Calculated band gaps of 15 crystals that contain indium. Method optB86b-vdW, program VASP. Geometries come from a relaxation with PBE+D3(BJ). Mean atomic mass comes from the formula alone. Some of these crystals exist only on paper, and calculations of this kind cannot tell whether they can be made.

```
crystal	structure	band gap (eV)	mean atomic mass (u)
GaInSeS	P3m1	0.63	73.9
Ga4In4Se5S3	P3m1	0.55	76.8
GaInTeSe	P-6m2	0.00	97.8
InS	P6_3/mmc	0.75	73.4
NbInS4	P-6m2	0.00	56.0
InB5P6	Amm2	0.00	29.6
InSe	P-6m2	0.23	96.9
GaInTeSe	Cm	0.23	97.8
InAgI2Br2	P2/m	0.74	106.0
LiInI2Br2	P2/m	1.37	89.2
GaInSe2	Cm	0.39	85.6
InB2P3	P-6m2	0.00	38.2
InTe	P-6m2	0.16	121.2
InAuTeS	R3m	0.00	117.9
InB2As3	P-6m2	0.00	60.2
```

In this table, mean atomic mass does not follow band gap in any clear way. Mean band gap: 0.00 eV for the 3 crystals that contain boron, 0.42 eV for the rest.